## Calculated defect formation energy, maximum shift of a host atom and outward shift of the neighbours of point defects in crystals that contain niobium

This table contains 15 point defects in crystals that contain niobium. For each, the defect formation energy, maximum shift of a host atom and outward shift of the neighbours were calculated with PET-MAD-S 1.6 in UPET 0.3.1.

```
crystal     crystal structure                                                             defect  defect formation energy (eV)  max. shift of a host atom (Å)  mean outward shift of neighbours (Å)
TiNbAl6                  Cmmm                                Nb-on-Ti antisite, cell of 48 atoms                          -0.2                           0.01                                 0.009
Zr2HfNbO8               I-42m                                Nb-on-Zr antisite, cell of 24 atoms                           3.7                           0.06                                -0.042
Ti2NbN3                  Immm                          N vacancy (site 2 of 2), cell of 29 atoms                           1.9                           0.05                                 0.000
Ti2TaNbRu4               R-3m  Nb-on-Ru antisite (next to 1 Nb, 3 Ta and 4 Ti), cell of 32 atoms                           0.6                           0.05                                -0.017
Zr3NbC4                  R-3m                                Zr-on-Nb antisite, cell of 32 atoms                          -0.7                           0.04                                 0.044
NbWB4                   P-6m2                                       Nb vacancy, cell of 47 atoms                           4.5                           0.09                                -0.014
Ta3NbC4                I4/mmm                C vacancy (next to 1 Nb and 5 Ta), cell of 31 atoms                           0.6                           0.08                                 0.027
TiNbCN                  I-4m2                C vacancy (next to 2 Nb and 4 Ti), cell of 31 atoms                           1.2                           0.08                                 0.060
Nb2AsP                     Cm                   As-on-P antisite (site 1 of 3), cell of 36 atoms                           0.6                           0.05                                 0.049
ZrNbC2                   R-3m                                Nb-on-Zr antisite, cell of 28 atoms                           0.9                           0.04                                -0.043
Ti5Nb                  P6/mmm                 Nb-on-Ti antisite (11-fold site), cell of 36 atoms                           0.2                           0.04                                 0.010
NbPd2MoSi2             Pmn2_1         Si vacancy (next to 2 Mo, 3 Nb and 4 Pd), cell of 23 atoms                           2.4                           0.17                                -0.044
TaNb2N3                 P-6m2                                       Nb vacancy, cell of 23 atoms                           3.0                           0.11                                 0.093
Nb3Ge                   Pm-3n                                       Nb vacancy, cell of 31 atoms                           1.9                           0.18                                -0.007
Ta3NbSi4C8               P3m1                         Ta vacancy (site 1 of 3), cell of 47 atoms                           4.6                           0.17                                 0.106
```

- Of all entries, the Nb vacancy in Nb3Ge has the largest maximum shift of a host atom (0.18 Å) and the Nb-on-Ti antisite in TiNbAl6 the smallest maximum shift of a host atom (0.01 Å).
- Crystals with a larger maximum shift of a host atom tend to have a higher defect formation energy.
- The tendency does not hold for the Nb vacancy in Nb3Ge compared with the Nb vacancy in NbWB4. Although the maximum shift of a host atom of the Nb vacancy in Nb3Ge is larger, at 0.18 Å against 0.09 Å, its defect formation energy of 1.9 eV is lower than the 4.5 eV of the Nb vacancy in NbWB4.
- Likewise, the C vacancy in Ta3NbC4 has a larger maximum shift of a host atom than the N vacancy in Ti2NbN3 (0.08 Å against 0.05 Å) and still shows a lower defect formation energy (0.6 eV against 1.9 eV).
- The 5 crystals that contain titanium have a mean maximum shift of a host atom of 0.05 Å, the others a mean of 0.10 Å.